# Crystals that contain copper and their degree of spin polarisation near the Fermi level, volume per atom and net spin moment per atom

Here we collect 10 crystals that contain copper. For each one the table gives the degree of spin polarisation near the Fermi level, volume per atom and net spin moment per atom, calculated with PBE using VASP.

```
crystal	degree of spin polarisation (%)	volume per atom (Å³)	net moment per atom (μB)
Fe5CuPt2 (Cmmm)	58.8	13.04	1.830
Co5Cu2Ag (Pm)	71.6	12.07	1.050
Co4CuRu (C2/m)	34.5	11.58	1.020
Ni7Cu (Fm-3m)	74.5	11.00	0.485
AlCoCu2 (Cmmm)	45.0	12.28	0.352
TiCu4W (F-43m)	5.3	13.34	0.271
AlCoCuPt (P4mm)	43.3	12.95	0.266
NiCu2Ir (P3m1)	33.8	12.67	0.188
Mg3CuO4 (C2/m)	99.7	9.68	0.125
Co2Cu2SbAs (P4mm)	18.2	14.57	0.082
```

Crystals with a larger volume per atom tend to have a lower degree of spin polarisation near the Fermi level, though not in every case. Compare Fe5CuPt2 with Co4CuRu: Fe5CuPt2 has a larger volume per atom (13.04 Å³ versus 11.58 Å³), and still its degree of spin polarisation near the Fermi level of 58.8 % is higher than the 34.5 % of Co4CuRu. The largest volume per atom in the table belongs to Co2Cu2SbAs (14.57 Å³). The smallest volume per atom belongs to Mg3CuO4 (9.68 Å³).